### Calculated ionisation energy and electron affinity for films with (010) faces that contain tin

Below are the ionisation energy and electron affinity of 9 films with (010) faces that contain tin, all calculated with PBEsol in GPAW 26.7.0. Relaxation of the structures was done earlier, with PBE.

| crystal | crystal structure | film | ionisation energy (eV) | electron affinity (eV) |
|---|---|---|---|---|
| GeSnO4(010) | P2_12_12 | 10.2 Å | 7.48 | 6.178 |
| SnSiO4(010) | Cmmm | 13.0 Å | 7.33 | 5.945 |
| TiSnO4(010) | Cmmm | 10.1 Å | 7.18 | 5.861 |
| HfSnO4(010) | P2_1/m | 3.5 Å | 7.83 | 5.055 |
| SiGe2Sn3C6(010) | Cm | 15.3 Å | 5.06 | 4.611 |
| Zr2SnO6(010) | – | 8 Å, Sn at the surface | 5.89 | 4.300 |
| SnS(010) | Pnma | 8.1 Å | 5.12 | 4.107 |
| GeSn(010) | Imm2 | 13.1 Å, H-capped | 4.23 | 4.085 |
| GeSnSb2Te5(010) | Cm | 12.4 Å | 4.48 | 3.902 |

Crystals with a larger electron affinity mostly have a higher ionisation energy as well, though not in every case. SnSiO4(010) doesn't follow this. Its electron affinity is larger than that of HfSnO4(010) (5.945 eV against 5.055 eV), yet its ionisation energy, 7.33 eV, is lower than the 7.83 eV of HfSnO4(010). A mean electron affinity of 5.468 eV holds for the 5 crystals that contain oxygen, compared with 4.176 eV for the others. The largest electron affinity belongs to GeSnO4(010) (6.178 eV), while GeSnSb2Te5(010) has the smallest (3.902 eV).